### Table of volume per atom, density and band gap for crystals of space group R3m that contain iodine

For 13 crystals of space group R3m that contain iodine we computed the volume per atom, density and band gap with PBEsol in GPAW 26.7.0, and the results are collected in the table. Unlike the other columns, the mean atomic mass needs no calculation. It follows from the formula.

| crystal | volume per atom (Å³) | density (g/cm³) | band gap (eV) | mean atomic mass (u) |
|---|---|---|---|---|
| Cs2Tl2I3Cl3 | 39.9 | 4.835 | 0.53 | 116.16 |
| Cs2SeI3Br3 | 37.8 | 4.714 | 1.04 | 107.24 |
| Cs2TeI3Br3 | 40.1 | 4.665 | 1.58 | 112.65 |
| K2SI3Br3 | 33.5 | 4.024 | 0.51 | 81.19 |
| Cs2SI3Br3 | 36.5 | 4.647 | 0.78 | 102.03 |
| Cs2GeSnI6 | 42.9 | 4.712 | 0.20 | 121.86 |
| AgBiPI | 25.8 | 7.646 | 0.00 | 118.68 |
| NaBiPI | 28.7 | 5.641 | 1.03 | 97.46 |
| AuBiPI | 27.9 | 8.376 | 0.00 | 140.96 |
| AlCuIN | 18.0 | 5.328 | 0.00 | 57.86 |
| Ni2AsI | 20.5 | 6.467 | 0.00 | 79.80 |
| K2WI3Br3 | 34.2 | 4.754 | 0.00 | 98.05 |
| CuBiPI | 25.2 | 7.104 | 0.00 | 107.60 |

If you compare two crystals from the table, the one with the larger band gap usually also has the larger volume per atom. An example that breaks the trend is NaBiPI, which has a larger band gap than Cs2GeSnI6 (1.03 eV and 0.20 eV) but a volume per atom that is smaller (28.7 Å³ and 42.9 Å³).